The table lists the minimum direct gap and mean nearest-neighbour distance of 10 crystals of space group I-4, calculated with PBEsol in Quantum ESPRESSO.

```
crystal     minimum direct gap (eV)  mean nearest-neighbour distance (Å)
Ga4As2PN                        0.4                               2.1521
BeTeO4                          3.0                               1.6599
ZnGa2Se4                        1.4                               2.4263
MgCdGe2P4                       1.3                               2.3821
HfSiSn2O8                       2.4                               1.8735
BeSeO4                          4.6                               1.6293
HfSiGe2O8                       1.9                               1.7759
LiIn2CuSe4                      0.4                               2.4625
Cd4SiSnO8                       1.0                               1.9170
BeSO4                           7.2                               1.4995
```

The largest mean nearest-neighbour distance belongs to LiIn2CuSe4, at 2.4625 Å, and the smallest mean nearest-neighbour distance to BeSO4, at 1.4995 Å. Where the minimum direct gap is larger, the mean nearest-neighbour distance tends to be smaller. ZnGa2Se4 and Ga4As2PN go against it. Although the minimum direct gap of ZnGa2Se4 (1.4 eV) is larger than that of Ga4As2PN (0.4 eV), its mean nearest-neighbour distance (2.4263 Å) is larger than the 2.1521 Å of Ga4As2PN.